The table below lists the density, volume per atom and density of states near the Fermi level of 7 crystals of space group R-3m, all calculated with PBE in VASP.

| crystal | density (g/cm³) | volume per atom (Å³) | DOS within 0.2 eV of the Fermi level (states/eV per atom) |
|---|---|---|---|
| In2Co3 | 8.7 | 15.504 | 1.16 |
| Al4CoNi | 4.1 | 15.200 | 0.54 |
| Al2PCl | 2.5 | 19.753 | 0.40 |
| In4CoAu | 8.9 | 22.280 | 0.60 |
| ZrHf2Ti2N5 | 9.3 | 10.975 | 0.40 |
| Hg2BiBr | 9.1 | 31.396 | 0.47 |
| TiIn | 6.7 | 20.117 | 1.14 |

For these crystals, the volume per atom and the density of states near the Fermi level seem to vary independently of each other. The volume per atom spans from 10.975 Å³ for ZrHf2Ti2N5 to 31.396 Å³ for Hg2BiBr. The volume per atom is almost identical for Al2PCl and TiIn, 19.753 Å³ against 20.117 Å³, yet their densities of states near the Fermi level differ clearly, 0.40 states/eV per atom against 1.14 states/eV per atom.